The following table covers 10 crystals with the Heusler structure that contain silver and gives their minimum optical phonon frequency and volume per atom as calculated with PET-MAD-S 1.6 in UPET.

| crystal | min. optical phonon at Γ (cm⁻¹) | volume per atom (Å³) |
|---|---|---|
| LiAg2Pb | 68 | 19.6 |
| LiAg2Sn | 85 | 18.1 |
| Ag2PdSn | 94 | 17.9 |
| LiAg2Ge | 93 | 16.1 |
| MgZn2Ag | 117 | 15.9 |
| ZnAg2Sn | 69 | 18.8 |
| Mg2CdAg | 79 | 19.1 |
| Cu2AgSn | 101 | 15.7 |
| LiAg2Sb | 74 | 18.9 |
| Cu2AgRh | 157 | 13.5 |

- LiAg2Pb tops the table in volume per atom with 19.6 Å³. Cu2AgRh sits at the bottom with 13.5 Å³.
- Crystals with a higher minimum optical phonon frequency mostly have a smaller volume per atom.
- The trend fails for Mg2CdAg against ZnAg2Sn: Mg2CdAg leads in minimum optical phonon frequency (79 cm⁻¹ against 69 cm⁻¹), but its volume per atom is larger (19.1 Å³ against 18.8 Å³).
- Replacing one element by the next in its group raises the volume per atom each time: LiAg2Ge 16.1 Å³, LiAg2Sn 18.1 Å³, LiAg2Pb 19.6 Å³.